**Table of band gap and volume per atom for crystals of space group R3**

I calculated the band gap and volume per atom of 16 crystals of space group R3 with r2SCAN in VASP 6.6.1, and the table below lists the results. I took the mean atomic mass from the formula, not from the calculations.

```
crystal      band gap (eV)  mean atomic mass (u)  volume per atom (Å³)
YSc2AlO6               5.1                    30                 11.27
Li2ZrTeO6              3.7                    33                 10.68
BaSrScNbO6             3.4                    46                 13.63
ZnCdSiGeO6             3.1                    37                 10.23
MgZnSn2O6              2.5                    42                 11.22
BaSrScBiO6             2.5                    57                 14.39
NaFeAs2O6              1.3                    32                 12.31
RhIr3Sb4Se4            1.2                   124                 20.14
Ga3PN2                 0.5                    45                 14.09
TiNi4Si3               0.0                    46                 11.76
TiAl9Ni2Pt3            0.0                    66                 15.70
Ti2Al9NiPt3            0.0                    66                 16.46
Co4Se3S5               0.0                    53                 14.51
GaCuSn2O6              0.0                    47                 11.36
Pd3PtSi4               0.0                    78                 14.50
TiNi8Si6Ge             0.0                    47                 11.66
```

As a rough rule, a larger volume per atom comes with a higher mean atomic mass in these crystals. Ga3PN2 and GaCuSn2O6 do not fit the trend: volume per atom 14.09 Å³ against 11.36 Å³, yet mean atomic mass 45 u against 47 u, so the mean atomic mass of Ga3PN2 is lower.

YSc2AlO6 and ZnCdSiGeO6 also go against the trend. YSc2AlO6 has the larger volume per atom of the two (11.27 Å³ against 10.23 Å³), but its mean atomic mass is lower than that of ZnCdSiGeO6 (30 u against 37 u). The 8 crystals that contain oxygen have a mean volume per atom of 11.89 Å³, the others one of 14.85 Å³. The volume per atom runs from 10.23 Å³ for ZnCdSiGeO6 up to 20.14 Å³ for RhIr3Sb4Se4.